The table lists the volumes per atom of 10 crystals of space group P6/mmm, calculated with r2SCAN in the unnamed plane-wave code. Unlike the other columns, the mean atomic mass is fixed by the formula alone.

```
crystal  mean atomic mass (u)  volume per atom (Å³)
TaN                     97.48                 11.51
ZrCo3B2                 48.27                 10.15
InW2                   160.83                 17.87
Cr                      52.00                 12.23
Co                      58.93                 10.80
Te                     127.60                 29.26
Cd2S                    85.63                 23.08
La                     138.91                 37.44
Pd                     106.42                 15.28
Nb                      92.91                 18.38
```

On the whole, the mean atomic mass rises with the volume per atom, though not in every case. The tendency does not hold for Cd2S and Pd: the volume per atom of Cd2S is larger (23.08 Å³ against 15.28 Å³), but its mean atomic mass, 85.63 u, is lower than that of Pd, 106.42 u.

A further exception is Te. Its volume per atom of 29.26 Å³ is larger than that of InW2 (17.87 Å³), yet its mean atomic mass of 127.60 u is lower than the 160.83 u of InW2. In the table, the largest volume per atom belongs to La (37.44 Å³) and the smallest volume per atom to ZrCo3B2 (10.15 Å³).